For 15 crystals that contain manganese, the table gives net spin moment per atom and band gap on the k-point mesh as calculated with r2SCAN in VASP 6.6.1. All structures come from an earlier relaxation with PBE+U, a different method. Zero stands for any gap under 0.1 eV.

```
crystal	structure	net moment per atom (μB)	gap on the k-point mesh (eV)
Sr2Mn7Hg3O14	C2/m	1.0	0.00
Mn2Cu2OF6	Fd-3m	1.0	0.00
RbVMn3O9	P-6c2	0.6	0.00
BaLiMn2F11	I4/mcm	0.4	2.69
Na4MnAuO5	Cmcm	0.4	0.38
HfMn3B2O8	Pmc2_1	0.4	2.38
MnSe2O6	P2_1/c	0.3	1.80
MnFeO2F2	Pmc2_1	0.2	0.00
Na2Mn2O3	P4_32_12	0.0	0.95
MnTl2C2O6	R-3	0.0	2.56
Mn2Tl14O9	P3	0.0	0.88
Rb2KMn3F9	P6_3/mmc	0.0	3.46
Mn2AgBiO4	P4/nmm	0.0	0.00
K3NaMnO4	C2/c	0.0	0.00
MnFeAs2O7	C2	0.0	0.00
```

No clear link between the band gap on the k-point mesh and the net spin moment per atom can be seen here.